Calculated densities of crystals that contain nitrogen

Calculations with PBE in VASP gave the densities of 17 crystals that contain nitrogen. The table shows the results. The mean atomic mass comes from the chemical formula, not from the calculations.

```json
[
  {"crystal": "BaTlN (I4mm)", "density (g/cm³)": 5.7, "mean atomic mass (u)": 118.6},
  {"crystal": "GaIn3Sb2N2 (P4/mmm)", "density (g/cm³)": 5.3, "mean atomic mass (u)": 85.7},
  {"crystal": "Mg3Sn3N (P3m1)", "density (g/cm³)": 4.9, "mean atomic mass (u)": 63.3},
  {"crystal": "NbRu2N3 (P4/mmm)", "density (g/cm³)": 7.2, "mean atomic mass (u)": 56.2},
  {"crystal": "Zn2SnN2 (Immm)", "density (g/cm³)": 6.3, "mean atomic mass (u)": 55.5},
  {"crystal": "Ge2N (P6_3/mmc)", "density (g/cm³)": 6.1, "mean atomic mass (u)": 53.1},
  {"crystal": "Ca2Ge3N (P-6m2)", "density (g/cm³)": 4.2, "mean atomic mass (u)": 52.0},
  {"crystal": "LuAl3N4 (P3m1)", "density (g/cm³)": 5.5, "mean atomic mass (u)": 39.0},
  {"crystal": "LuAl3N4 (Pmn2_1)", "density (g/cm³)": 5.4, "mean atomic mass (u)": 39.0},
  {"crystal": "Mg2GeN (Immm)", "density (g/cm³)": 3.5, "mean atomic mass (u)": 33.8},
  {"crystal": "ScAlN2 (Cm)", "density (g/cm³)": 3.4, "mean atomic mass (u)": 25.0},
  {"crystal": "Mg2TiN2 (P6_3/mmc)", "density (g/cm³)": 3.0, "mean atomic mass (u)": 24.9},
  {"crystal": "ScAl2N3 (R-3m)", "density (g/cm³)": 2.7, "mean atomic mass (u)": 23.5},
  {"crystal": "MgSiN (P4/nmm)", "density (g/cm³)": 2.5, "mean atomic mass (u)": 22.1},
  {"crystal": "Si9N8O6 (P1)", "density (g/cm³)": 2.7, "mean atomic mass (u)": 20.0},
  {"crystal": "B3N2Cl (P6/mmm)", "density (g/cm³)": 1.7, "mean atomic mass (u)": 16.0},
  {"crystal": "B5N (Cmmm)", "density (g/cm³)": 1.7, "mean atomic mass (u)": 11.3}
]
```

The density of GaIn3Sb2N2 (5.3 g/cm³) is close to that of LuAl3N4 (Pmn2_1) (5.4 g/cm³). The mean atomic mass is not. It is 85.7 u for GaIn3Sb2N2 and 39.0 u for LuAl3N4 (Pmn2_1). There is a trend between the density and the mean atomic mass. Crystals with a higher density mostly show a higher mean atomic mass. An exception is Ge2N. Its density of 6.1 g/cm³ is higher than the 5.3 g/cm³ of GaIn3Sb2N2. Its mean atomic mass of 53.1 u is lower than the 85.7 u of GaIn3Sb2N2. GaIn3Sb2N2 has heavier atoms, yet it is less dense than Ge2N. Its atoms take up more room, at 26.83 Å³ against 14.48 Å³. That accounts for the difference. NbRu2N3 and BaTlN are another exception. NbRu2N3 has the higher density, with 7.2 g/cm³ against 5.7 g/cm³. Yet its mean atomic mass is lower than that of BaTlN, with 56.2 u against 118.6 u. More room per atom explains why BaTlN is less dense than NbRu2N3. The volume per atom is 34.80 Å³ for BaTlN and 12.89 Å³ for NbRu2N3. This outweighs the heavier atoms of BaTlN.